## Computed volumes per atom for a set of crystals of three elements

For 7 crystals of three elements, the volumes per atom listed here were calculated with PBE, using SIESTA 5.4.2. The mean atomic mass is given by the chemical formula alone and was not calculated.

```
crystal	structure	mean atomic mass (u)	volume per atom (Å³)
AlGa5Sb6	Cm	92.18	30.523
LiMg10Pb	P-62m	38.10	23.203
Cd3Pt3Pb2	Pmm2	167.11	21.534
GaPt6Pb	P4/mmm	180.93	16.663
Al3CoNi2	P-3m1	42.88	12.024
VMoC2	P-3m1	42.73	10.012
NbVN2	Pmm2	42.97	9.893
```

In this table the mean atomic mass and the volume per atom show no clear relation. Of the crystals listed, AlGa5Sb6 has the largest volume per atom, 30.523 Å³, and NbVN2 the smallest, 9.893 Å³. PBE usually gives volumes slightly larger than measured, and so densities slightly too low.